# Calculated change in volume per atom, maximum gap near the Fermi level and distance to the site's neighbours of tantalum-doped crystals

These are my r2SCAN results from VASP for 8 tantalum-doped crystals, listing the change in volume per atom, maximum gap near the Fermi level and distance to the site's neighbours of each.

| crystal | crystal structure | defect | change in volume (%) | max. gap near the Fermi level (eV) | mean distance to neighbours (Å) |
|---|---|---|---|---|---|
| ZrGeO4 | Pmn2_1 | Ta-doped, cell of 24 atoms | -0.4 | 2.4 | 2.008 |
| SrWO4 | I4_1/a | Ta-doped, cell of 24 atoms | 0.0 | 4.5 | 1.869 |
| ScNbSi2O8 | I-4m2 | Ta-doped, cell of 48 atoms | 0.0 | 3.3 | 2.115 |
| WMoO6 | P4/nmm | Ta-doped, cell of 32 atoms | 0.8 | 0.5 | 1.926 |
| W3MoO12 | Pmm2 | Ta-doped, cell of 32 atoms | 0.9 | 1.0 | 1.934 |
| Na2WO4 | spinel | Ta-doped, cell of 28 atoms | 1.2 | 5.2 | 1.862 |
| SiGeO4 | Cmmm | Ta-doped, cell of 24 atoms | 4.2 | 2.8 | 1.994 |
| SnSiO4 | P2_1 | Ta-doped, cell of 24 atoms | 9.8 | 1.9 | 1.976 |

In this set, the change in volume per atom and the distance to the site's neighbours don't seem to be connected in any obvious way.